Below are the outward shift of the neighbours and defect formation energy of 18 point defects in crystals that contain oxygen, all calculated with MACE-MPA-0 in MACE 0.3.16.

| crystal | crystal structure | defect | mean outward shift of neighbours (Å) | defect formation energy (eV) |
|---|---|---|---|---|
| ScInSi2O7 | C2 | O vacancy (site 3 of 4), cell of 32 atoms | −0.373 | 5.60 |
| LiAuO | Cmme | O vacancy, cell of 23 atoms | −0.203 | 2.41 |
| SiGeO4 | Cmmm | O vacancy (next to 1 Ge and 2 Si), −1.5% biaxial strain in the (001) plane, cell of 23 atoms | −0.171 | 4.84 |
| Y2TaNbO8 | C2 | Nb-on-Y antisite (site 1 of 2), cell of 24 atoms | −0.084 | 5.18 |
| ZrHf2TiO8 | I-4 | Hf-on-Zr antisite, cell of 48 atoms | −0.028 | −0.59 |
| MgAl4CuO8 | F-43m | O vacancy (next to 3 Al and 1 Cu), cell of 27 atoms | 0.061 | 4.34 |
| Si3GeO8 | Cmmm | Ge-on-Si antisite (site 1 of 2), cell of 24 atoms | 0.070 | 3.10 |
| Ba2ZrTiO6 | Fm-3m | Ba vacancy, cell of 39 atoms | 0.074 | 7.51 |
| HfTiO4 | P2_1 | O vacancy (site 1 of 4), cell of 23 atoms | 0.095 | 4.84 |
| Li2NbBiO6 | R3 | Li-on-Nb antisite, cell of 40 atoms | 0.125 | 10.09 |
| HfSnO4 | P2_1/m | Hf vacancy, cell of 23 atoms | 0.138 | 16.36 |
| Gd2O3 | P-3m1 | O vacancy (6-fold site), cell of 29 atoms | 0.145 | 5.33 |
| Mg2Zn3CdO6 | P3m1 | Cd-on-Mg antisite (site 1 of 2), cell of 36 atoms | 0.197 | 3.29 |
| MgZn4O5 | Cm | Zn vacancy (site 3 of 4), cell of 29 atoms | 0.202 | 4.48 |
| CdAl2O4 | spinel | Al vacancy, cell of 27 atoms | 0.283 | 10.39 |
| KNbO3 | Amm2 | O vacancy (6-fold site), cell of 29 atoms | 0.303 | 4.52 |
| Na2SeO3 | P321 | Na vacancy (site 1 of 3), cell of 35 atoms | 0.404 | 2.31 |
| NbBO4 | I4_1/amd | O vacancy, cell of 35 atoms | 0.435 | 4.76 |

For these crystals, the defect formation energy does not follow the outward shift of the neighbours in any obvious way. In terms of outward shift of the neighbours, the range runs from −0.373 Å for the O vacancy in ScInSi2O7 up to 0.435 Å for the O vacancy in NbBO4. Taking the 3 crystals that contain silicon, the mean outward shift of the neighbours is −0.158 Å, against 0.143 Å for the rest. These are neutral defects. The energies assume the atoms are exchanged with the pure elements.